Calculated density of states near the Fermi level and distance to the site's neighbours for point defects in crystals that contain platinum

The following table gives the density of states near the Fermi level and distance to the site's neighbours of 10 point defects in crystals that contain platinum. The values are results of PBE+D3(BJ) calculations carried out in VASP.

| crystal | crystal structure | defect | DOS within 0.4 eV of the Fermi level (states/eV per atom) | mean distance to neighbours (Å) |
|---|---|---|---|---|
| Pt2TeS3 | P3m1 | As-doped, cell of 24 atoms | 0.29 | 2.5392 |
| Pt3Se5S | P3m1 | 20% Cl | 0.44 | 2.6056 |
| Pt4Te4Se3S | P3m1 | 8.33% As | 0.34 | 2.5349 |
| Pt2Se3S | Pm | 12.5% In | 0.24 | 2.6710 |
| PtSe2 | CdI2 type | Br-doped, −1.5% biaxial strain in the (0001) plane, cell of 27 atoms | 0.30 | 2.6531 |
| PtRhO4 | P3m1 | F-doped, cell of 24 atoms | 0.52 | 2.2163 |
| Pt3Te2Se4 | P3m1 | S-doped, cell of 36 atoms | 0.30 | 2.4575 |
| PtIrO4 | P-3m1 | 6.25% Cl, −1.6% biaxial strain in the (0001) plane | 0.46 | 2.3879 |
| PtSeS | P2/m | 25% Sb | 0.24 | 2.6556 |
| PtTe | R-3m | 25% Sb | 0.49 | 2.5980 |

Pt2Se3S with 12.5% In shows the largest distance to the site's neighbours in the table (2.6710 Å), F-doped PtRhO4 the smallest (2.2163 Å). The density of states near the Fermi level and the distance to the site's neighbours broadly run against each other: crystals whose density of states near the Fermi level is higher mostly have a smaller distance to the site's neighbours.

PtTe with 25% Sb and S-doped Pt3Te2Se4 do not fit the pattern. With 0.49 states/eV per atom, PtTe with 25% Sb has a higher density of states near the Fermi level than S-doped Pt3Te2Se4 with 0.30 states/eV per atom, yet the distance to the site's neighbours of PtTe with 25% Sb (2.5980 Å) is larger than that of S-doped Pt3Te2Se4 (2.4575 Å). Pt3Se5S with 20% Cl and As-doped Pt2TeS3 likewise depart from the tendency. With 0.44 states/eV per atom against 0.29 states/eV per atom, Pt3Se5S with 20% Cl has the higher density of states near the Fermi level, but its distance to the site's neighbours (2.6056 Å) is larger than that of As-doped Pt2TeS3 (2.5392 Å). The 6 crystals that contain selenium have a mean distance to the site's neighbours of 2.5963 Å, the remainder one of 2.4354 Å.